The table below lists the distance to the site's neighbours, maximum atomic spin moment, change in volume per atom and substitution energy of 6 point defects in crystals that contain mercury. All values were calculated with r2SCAN in the unnamed code.

| crystal | crystal structure | defect | mean distance to neighbours (Å) | max. spin moment of an atom (μB) | change in volume (%) | substitution energy (eV) |
|---|---|---|---|---|---|---|
| Na4HgP2 | R-3m | Si-doped, cell of 28 atoms | 2.4188 | 0.20 | 1.3 | 2.23 |
| Ga2HgSe4 | I-4 | Sb-doped, cell of 35 atoms | 2.6457 | 0.24 | 1.4 | 1.85 |
| MgHgS2 | Cm | Au-doped, cell of 32 atoms | 2.5329 | 0.26 | 0.0 | 4.27 |
| HgS | zinc blende | Pd-doped, cell of 32 atoms | 2.3907 | 0.83 | -1.4 | 1.09 |
| ZnHgSn2Sb4 | I-4 | Fe-doped, cell of 32 atoms | 2.6151 | 3.42 | -2.0 | 1.40 |
| HgTe | zinc blende | Mn-doped, cell of 32 atoms | 2.7407 | 4.48 | -0.8 | -0.76 |

Au-doped MgHgS2 had the highest substitution energy of all the crystals, 4.27 eV, whereas the substitution energy of Mn-doped HgTe was the lowest, -0.76 eV. I found that a larger maximum atomic spin moment usually went together with a lower substitution energy. Au-doped MgHgS2 and Si-doped Na4HgP2 went against this. With 0.26 μB, Au-doped MgHgS2 had a larger maximum atomic spin moment than Si-doped Na4HgP2, which had 0.20 μB. Even so, the substitution energy of Au-doped MgHgS2, 4.27 eV, was higher than that of Si-doped Na4HgP2, 2.23 eV.

Each defect was neutral, and its energy was calculated for atoms exchanged with the pure elements.